**Crystals of three elements compared by minimum optical phonon frequency, band gap and bulk modulus**

Here we collect calculated values of the minimum optical phonon frequency, band gap and bulk modulus for 12 crystals of three elements. Every value comes from PBE calculations run in Quantum ESPRESSO.

| crystal | min. optical phonon at Γ (cm⁻¹) | band gap (eV) | bulk modulus (GPa) |
|---|---|---|---|
| HfNiPb (half-Heusler) | 135.36 | 0.2 | 114.5 |
| Ba2TeO (R-3m) | 17.38 | 1.1 | 40.1 |
| TiGeO3 (cubic perovskite) | −238.68 | 2.0 | 180.2 |
| NbFeSb (half-Heusler) | 201.14 | 0.5 | 165.0 |
| Mg3Te2Se (P3m1) | 35.04 | 1.8 | 36.8 |
| YPtBi (half-Heusler) | 108.42 | 0.0 | 88.5 |
| YAlO3 (P3m1) | 127.61 | 2.6 | 74.5 |
| LiScO2 (P-6m2) | 257.39 | 3.1 | 130.1 |
| LiIn2Ru (Heusler) | 140.87 | 0.0 | 94.5 |
| KTlI2 (P-3m1) | 32.57 | 3.0 | 12.4 |
| ScBN2 (P4/mmm) | −741.10 | 0.0 | 200.2 |
| Si5SnC6 (P31m) | 188.30 | 2.5 | 196.3 |

Of the crystals listed, ScBN2 has the highest bulk modulus (200.2 GPa) and KTlI2 the lowest (12.4 GPa). In this table there is no clear relation between the bulk modulus and the band gap.

With PBE, calculated band gaps tend to fall below the measured values. A word on the signs in the table: any negative frequency should be read as imaginary, which tells us the structure is unstable in this form.